This table covers 6 arsenic-doped crystals that contain nitrogen. For each of them it gives the maximum gap near the Fermi level, distance to the site's neighbours and substitution energy. The values come from r2SCAN+rVV10 calculations run in the unnamed code.

| crystal | crystal structure | defect | max. gap near the Fermi level (eV) | mean distance to neighbours (Å) | substitution energy (eV) |
|---|---|---|---|---|---|
| ZnAlNO | Pmc2_1 | As-doped, cell of 32 atoms | 0.81 | 2.3110 | 7.6 |
| ZnGaNO | Pca2_1 | As-doped, cell of 32 atoms | 1.32 | 2.2923 | 2.5 |
| GaN | wurtzite | As-doped, cell of 36 atoms | 1.29 | 2.1459 | 4.4 |
| ZnCN2 | I-42d | As-doped, cell of 32 atoms | 3.00 | 1.7904 | 2.4 |
| HgCN2 | P2_1/c | As-doped, cell of 32 atoms | 1.27 | 1.7577 | 2.8 |
| MnCN2 | R-3m | As-doped, cell of 32 atoms | 1.36 | 1.7143 | 3.5 |

The substitution energy and the maximum gap near the Fermi level tend to move in opposite directions. This holds for most entries. Compare As-doped GaN with As-doped HgCN2. As-doped GaN has the higher substitution energy of the two, 4.4 eV against 2.8 eV. Its maximum gap near the Fermi level is still larger, 1.29 eV against 1.27 eV. This pair is an exception. The mean maximum gap near the Fermi level is 1.88 eV for the 3 crystals that contain carbon. For the rest it is 1.14 eV.